# Work function and density of states near the Fermi level for a set of films with (110) faces

The table lists the work function and density of states near the Fermi level of 14 films with (110) faces, calculated with r2SCAN in VASP. Structures: relaxed with PBE before these calculations.

| crystal | crystal structure | film | work function (eV) | DOS within 0.2 eV of the Fermi level (states/eV per atom) |
|---|---|---|---|---|
| Nb(110) | – | 12 Å, Nb at the surface | 4.6 | 1.357 |
| AuPd(110) | P4/nmm | 4.0 Å | 5.4 | 1.132 |
| YCu(110) | CsCl type | 12.3 Å | 3.3 | 0.734 |
| ScNbRu2(110) | – | 9 Å, Nb at the surface | 4.6 | 0.732 |
| Mo(110) | bcc | 20.1 Å | 4.6 | 0.709 |
| Hf6C5(110) | C2/m | 4.7 Å | 3.1 | 0.696 |
| AlNi(110) | CsCl type | 4.1 Å | 4.9 | 0.663 |
| Zn2GaNi3(110) | P4/mmm | 5.9 Å | 4.7 | 0.548 |
| LuAu(110) | CsCl type | 20.0 Å | 3.7 | 0.544 |
| MnGa(110) | P4/mmm | 15.3 Å | 4.6 | 0.521 |
| Al3Rh(110) | P4/mmm | 8.1 Å | 4.6 | 0.518 |
| Zr2TiN3(110) | I4/mmm | 4.5 Å | 2.4 | 0.494 |
| CuSe2(110) | Pnnm | 7.9 Å | 5.3 | 0.488 |
| LuAuSn(110) | half-Heusler | 9.4 Å | 4.0 | 0.377 |

These data show no clear trend of density of states near the Fermi level with work function. AuPd(110) and CuSe2(110) have nearly the same work function (5.4 eV, 5.3 eV) but clearly different densities of states near the Fermi level (1.132 states/eV per atom, 0.488 states/eV per atom).